# Computed maximum zone-centre phonon frequency without LO shift, minimum optical phonon frequency and volume per atom for crystals that contain titanium

Calculated with WC in SIESTA, the maximum zone-centre phonon frequency without LO shift, minimum optical phonon frequency and volume per atom of 7 crystals that contain titanium are collected in the table below. Mean atomic masses in the table follow directly from the formulas and are not results of the calculations.

| crystal | structure | max. phonon at Γ, no LO shift (cm⁻¹) | mean atomic mass (u) | min. optical phonon at Γ (cm⁻¹) | volume per atom (Å³) |
|---|---|---|---|---|---|
| TiNbCN | P4/mmm | 615.4 | 41.70 | 236 | 10.354 |
| Sc3TiN4 | Pm-3m | 568.1 | 29.85 | 239 | 10.661 |
| Ba2TiSiO6 | Fm-3m | 709.5 | 44.66 | 156 | 11.667 |
| SrTiO3 | cubic perovskite | 543.3 | 36.70 | 34 | 11.855 |
| Ti3Cu | Pm-3n | 304.4 | 51.79 | 124 | 15.035 |
| TiGa | P4/mmm | 264.8 | 58.80 | 193 | 15.289 |
| TiCoBi | half-Heusler | 229.4 | 105.26 | 209 | 17.720 |

Where the maximum zone-centre phonon frequency without LO shift is higher, the volume per atom is usually smaller. An exception is Ba2TiSiO6 against TiNbCN: Ba2TiSiO6 has the higher maximum zone-centre phonon frequency without LO shift of the two (709.5 cm⁻¹ against 615.4 cm⁻¹), yet its volume per atom of 11.667 Å³ is larger than that of TiNbCN (10.354 Å³). Among these crystals, TiCoBi has the largest volume per atom, at 17.720 Å³, while TiNbCN has the smallest, at 10.354 Å³.